This table contains 7 point defects in crystals that contain germanium together with their distance to the site's neighbours, change in volume per atom and maximum gap near the Fermi level. None of the values were taken from elsewhere, since I calculated all of them with rev-vdW-DF2 in VASP.

```
crystal,crystal structure,defect,mean distance to neighbours (Å),change in volume (%),max. gap near the Fermi level (eV)
Ge2Bi2Te5,P-3m1,"P-doped, cell of 36 atoms",2.86,-2.2,0.592
YGe2SbTe5,P3m1,5% As,2.77,-1.1,0.481
GeBiSbSe4,R3m,"Pb-doped, cell of 28 atoms",3.01,-0.8,0.319
GeSiC2,Amm2,"Bi-doped, cell of 32 atoms",2.06,-0.8,0.766
Ge4SnTe5,R3m,6.67% I,3.25,-0.1,0.368
GeSb2S4,R3m,"Se-doped, cell of 28 atoms",2.79,0.7,0.267
GeS,Pnma,12.5% In,2.70,1.0,0.294
```

In general I found that a larger maximum gap near the Fermi level goes together with a smaller change in volume per atom, but not in every case. I noticed at least one case that does not fit. With 0.766 eV, the maximum gap near the Fermi level of Bi-doped GeSiC2 is larger than the 0.481 eV of YGe2SbTe5 with 5% As, but the change in volume per atom of Bi-doped GeSiC2 is larger, at -0.8 % against -1.1 %. Averaged over the 3 crystals that contain tellurium, the change in volume per atom is -1.1 %. For the remaining crystals the average is 0.0 %. At the top of the range for change in volume per atom is GeS with 12.5% In with 1.0 %, and at the bottom is P-doped Ge2Bi2Te5 with -2.2 %.